The following table lists 10 sheets that contain sulfur together with their mean nearest-neighbour distance and work function, values that were obtained from PBEsol calculations carried out in VASP.

<table>
<tr><th>crystal</th><th>mean nearest-neighbour distance (Å)</th><th>work function (eV)</th></tr>
<tr><td>AlPS3</td><td>2.24</td><td>4.545</td></tr>
<tr><td>HfMo2S6</td><td>2.43</td><td>5.518</td></tr>
<tr><td>Ti2SeS3</td><td>2.41</td><td>5.605</td></tr>
<tr><td>Nb2Se3S</td><td>2.51</td><td>5.659</td></tr>
<tr><td>HfPbTe2S2</td><td>2.65</td><td>5.672</td></tr>
<tr><td>NbSeS</td><td>2.50</td><td>5.816</td></tr>
<tr><td>Hf2Sn2Se7S</td><td>2.62</td><td>5.856</td></tr>
<tr><td>TaNbS4</td><td>2.45</td><td>6.025</td></tr>
<tr><td>NbSO</td><td>2.21</td><td>6.053</td></tr>
<tr><td>Nb2MoS6</td><td>2.42</td><td>6.069</td></tr>
</table>

The work function offers little guidance as to the mean nearest-neighbour distance here, since the two show no clear connection across the table. Taken as a group, the 5 crystals that contain niobium show a mean work function of 5.924 eV, compared with 5.439 eV for the others.